### Crystals of space group Fd-3m: formation energy and minimum optical phonon frequency

All values in the table were calculated with r2SCAN using VASP. They cover the formation energy and minimum optical phonon frequency of 8 crystals of space group Fd-3m.

| crystal | formation energy (eV/atom) | min. optical phonon at Γ (cm⁻¹) |
|---|---|---|
| TiS2 | -1.50 | 31 |
| Al2Si2O7 | -2.87 | -206 |
| CdAg | -0.02 | 96 |
| Sc2Si2O7 | -3.41 | 38 |
| V2Si2O7 | -2.81 | -25 |
| SnS2 | -0.50 | 64 |
| HfS2 | -1.82 | 52 |
| LiAl | -0.21 | 275 |

Crystals with a higher formation energy tend to have a higher minimum optical phonon frequency as well. V2Si2O7 and Sc2Si2O7 do not follow this: V2Si2O7 has the higher formation energy (-2.81 eV/atom against -3.41 eV/atom), but its minimum optical phonon frequency is lower (-25 cm⁻¹ against 38 cm⁻¹). In the table, Al2Si2O7 has the lowest minimum optical phonon frequency, -206 cm⁻¹, and LiAl the highest, 275 cm⁻¹. Of the entries, 3 contain oxygen. Their mean minimum optical phonon frequency is -64 cm⁻¹, compared with 104 cm⁻¹ for the remainder.

A negative value in the phonon frequency column marks an imaginary mode, so the structure in question is not stable in this form.